# A table of crystals that contain oxygen with their band gaps

For 9 crystals that contain oxygen, the band gaps given below were calculated with v2-sregTM using VASP. Before these calculations, the crystal structures had been relaxed with r2SCAN. Unlike the other columns, the mean atomic mass comes directly from the formula, not from the calculations.

\begin{tabular}{lrrr}
\hline
crystal & structure & mean atomic mass (u) & band gap (eV) \\
\hline
BaCaZr2O6 & P4/mmm & 45.6 & 3.414 \\
SrO & rock salt & 51.8 & 3.244 \\
LiInO2 & R-3m & 38.4 & 2.604 \\
Ba2HfTiO6 & P4/mmm & 59.7 & 1.977 \\
VGaO3 & R3c & 33.7 & 0.311 \\
ZrO & P-62m & 53.6 & 0.000 \\
CoPtO2 & R-3m & 71.5 & 0.000 \\
SrPd4O8 & R-3m & 49.3 & 0.000 \\
MgPd4O8 & R-3m & 44.5 & 0.000 \\
\hline
\end{tabular}

In this table, the band gap and the mean atomic mass show no clear relation.